Listed below are 12 crystals that contain yttrium together with their minimum optical phonon frequency, density, elastic constant C11 and Young's modulus. All values were obtained from MACE-MPA-0 calculations performed in MACE.

| crystal | structure | min. optical phonon at Γ (cm⁻¹) | density (g/cm³) | C11 (GPa) | Young's modulus (GPa) |
|---|---|---|---|---|---|
| YOs4P12 | Im-3 | 32.23 | 7.674 | 371.6 | 269 |
| YAl2InO6 | P-3m1 | 100.04 | 5.028 | 251.8 | 216 |
| Ba2YNbO6 | Fm-3m | -93.36 | 5.853 | 245.3 | 175 |
| LuYO3 | P-3m1 | 63.77 | 7.813 | 265.1 | 144 |
| YTlO3 | R32 | 91.80 | 7.546 | 211.2 | 101 |
| Lu2YAlO6 | R32 | -169.00 | 6.850 | 244.0 | 97 |
| YSc3Ga3In2P9 | P31m | 61.44 | 4.535 | 140.5 | 95 |
| NdYO3 | P3m1 | 111.93 | 6.311 | 211.2 | 86 |
| YInSeO | R3m | 73.43 | 5.285 | 102.0 | 63 |
| YMnBi2 | I4/mmm | 24.56 | 9.017 | 86.3 | 61 |
| YCu2PS2 | I4/mmm | 29.74 | 4.133 | 103.5 | 46 |
| Y2Te2S | P-6m2 | 32.85 | 4.434 | 72.4 | 42 |

- Values of the elastic constant C11 lie between 72.4 GPa, for Y2Te2S, and 371.6 GPa, for YOs4P12.
- In general, a higher elastic constant C11 is accompanied by a higher Young's modulus, with some exceptions.
- LuYO3 and YAl2InO6 run against the tendency: with an elastic constant C11 of 265.1 GPa against 251.8 GPa, LuYO3 has the higher elastic constant C11, whereas its Young's modulus, 144 GPa against 216 GPa, is lower.

In the phonon tables, a negative frequency denotes an imaginary frequency, which indicates that the structure is not stable in the form given.